The table lists 11 crystals of space group R-3c with their density and mean nearest-neighbour distance. We calculated these values with MACE-MPA-0, using MACE 0.3.16. The mean atomic mass follows from the composition. It is not an output of the calculations.

```
crystal,mean atomic mass (u),density (g/cm³),mean nearest-neighbour distance (Å)
Lu2O3,79.59,9.73,2.182
Lu2Te3,146.55,7.19,3.016
Lu2Se3,117.37,7.13,2.789
GaInO3,46.51,6.90,2.022
Lu2S3,89.22,6.25,2.652
Sr3LiIrO6,50.73,5.98,2.165
Sr3Co2O6,43.34,5.52,2.111
SrZrO3,45.37,5.22,2.206
MgTiO3,24.03,3.78,1.979
MnCO3,22.99,3.47,1.489
AlCl3,33.33,2.58,2.365
```

The mean nearest-neighbour distance reaches its maximum of 3.016 Å for Lu2Te3. Its minimum, 1.489 Å, belongs to MnCO3. We observe a positive trend between the mean atomic mass and the mean nearest-neighbour distance. Exceptions may occur. GaInO3 and AlCl3 run against this trend. GaInO3 has the higher mean atomic mass (46.51 u against 33.33 u). Yet its mean nearest-neighbour distance is smaller (2.022 Å against 2.365 Å).